This table collects the calculated lattice parameter a and formation energy of 10 crystals of space group I422. All values come from PBE calculations carried out in Quantum ESPRESSO 7.5.

```
crystal     a (Å)  formation energy (eV/atom)
ZnCdCu2F8  5.3112                       -1.82
Zr4CoCu    6.5368                       -0.18
MnAl4Au    6.1642                       -0.16
Zr4CoHg    6.7861                       -0.09
LiCr2InF8  5.2977                       -2.46
Al4CuPt    6.1228                       -0.45
Zr4CoAu    6.6681                       -0.29
In4NiAg    6.7683                       -0.03
BaSrO4     5.1981                       -1.66
Zr4CoAg    6.6841                       -0.06
```

On the whole, a higher formation energy goes with a larger lattice parameter a. MnAl4Au is an exception: its formation energy is higher than that of Zr4CoAu (-0.16 eV/atom against -0.29 eV/atom), yet its lattice parameter a is smaller (6.1642 Å against 6.6681 Å). The formation energy ranges from -2.46 eV/atom for LiCr2InF8 to -0.03 eV/atom for In4NiAg.